### Table of band gaps for crystals of space group P4/mmm that contain oxygen

For 14 crystals of space group P4/mmm that contain oxygen, the band gaps were calculated with PBEsol using GPAW 26.7.0, and the results are given in the following table. The mean atomic mass was determined from the chemical formula and not from the calculations.

```
crystal        mean atomic mass (u)  band gap (eV)
MnFePb2O6                        62           0.00
CaCuO2                           34           0.00
Sr2TiTaO6                        50           0.00
Ca3MnO4                          30           0.23
KYTi2O6                          32           1.63
YTaGe2O6                         51           0.56
SrCaZrSnO6                       43           2.11
HfTi2Pb3O9                       69           1.58
SrCoNO2                          39           0.00
Sr2ZrOsO6                        55           0.00
TaClO2                           62           1.10
HfSnSO2                          72           0.65
Ba2Ca2Cu3HgO8                    55           0.00
NaZr2BiO6                        51           1.89
```

For the 3 crystals in the table that contain zirconium, the band gap averaged 1.33 eV. The remaining crystals averaged 0.52 eV. The values did not reveal any clear connection between the band gap and the mean atomic mass.